A look at formation energy and minimum direct gap in crystals of three elements

Here 12 crystals of three elements are set side by side by their formation energy and minimum direct gap. Every value was computed with PBE+D3(BJ) using Quantum ESPRESSO.

```
crystal	structure	formation energy (eV/atom)	minimum direct gap (eV)
AlPO4	I-42m	-2.3062	5.6
BiPF10	P-1	-2.1089	1.8
Si2CO2	I-4m2	-1.5768	2.8
SiPbCl6	C2	-1.1837	3.6
GePbCl6	P312	-1.0165	2.3
CdGeCl6	R3	-1.0016	2.5
GePbBr6	P312	-0.8241	1.2
NaHS	Pbcm	-0.7831	3.2
SiPbI6	C2	-0.6452	0.8
Ga3InSe4	Cm	-0.5217	0.6
BiTeI	P3m1	-0.5084	1.1
Bi3AsSe6	Cm	-0.3125	0.3
```

At one end of the range stands Bi3AsSe6, whose formation energy of -0.3125 eV/atom is the highest here. At the other end is AlPO4, with -2.3062 eV/atom. As a rule, crystals with a larger minimum direct gap here have a lower formation energy, though the pattern is not without exceptions. NaHS and BiPF10 go against the tendency: NaHS has the larger minimum direct gap of the two (3.2 eV against 1.8 eV), while its formation energy is higher (-0.7831 eV/atom against -2.1089 eV/atom).